Crystals that contain boron: calculated effective hole mass and band gap

Below are the effective hole mass and band gap for 17 crystals that contain boron. All values come from PBEsol calculations that I ran in GPAW 26.7.0. Structural relaxation was done separately, with PBE, before the calculations reported here.

| crystal | hole mass (mₑ) | band gap (eV) |
|---|---|---|
| LaB3O6 (C2) | 3.5 | 4.8 |
| ScB3O6 (C2) | 2.2 | 4.2 |
| ZrCdB2O6 (R-3) | 1.2 | 3.7 |
| InB3O6 (C2) | 2.7 | 3.2 |
| ScBBi2O6 (R3) | 1.4 | 2.9 |
| LiBS2 (I-42d) | 0.5 | 2.3 |
| ZrHgB2O6 (R-3) | 1.1 | 2.3 |
| CaPtB2O6 (R-3) | 2.3 | 2.2 |
| AgBS2 (I-42d) | 0.8 | 1.9 |
| AlGaBP3 (C222_1) | 0.3 | 1.1 |
| B4SbP3 (P-43m) | 0.3 | 0.8 |
| GaBSbAs (R3m) | 0.1 | 0.6 |
| Al4GaInB2P8 (Pm) | 0.3 | 0.6 |
| Al2BAs2P (Imm2) | 0.2 | 0.5 |
| B6AsP2N3 (P31m) | 0.4 | 0.5 |
| InB2P3 (R3) | 0.3 | 0.4 |
| GaBP2 (R3m) | 0.3 | 0.4 |

I find the largest effective hole mass for LaB3O6, 3.5 mₑ, and the smallest effective hole mass for GaBSbAs, 0.1 mₑ. Crystals with a larger band gap tend to have a larger effective hole mass as well, though not in every case. An example against the trend: GaBSbAs has a larger band gap than InB2P3, 0.6 eV compared with 0.4 eV, and still a smaller effective hole mass, 0.1 mₑ compared with 0.3 mₑ.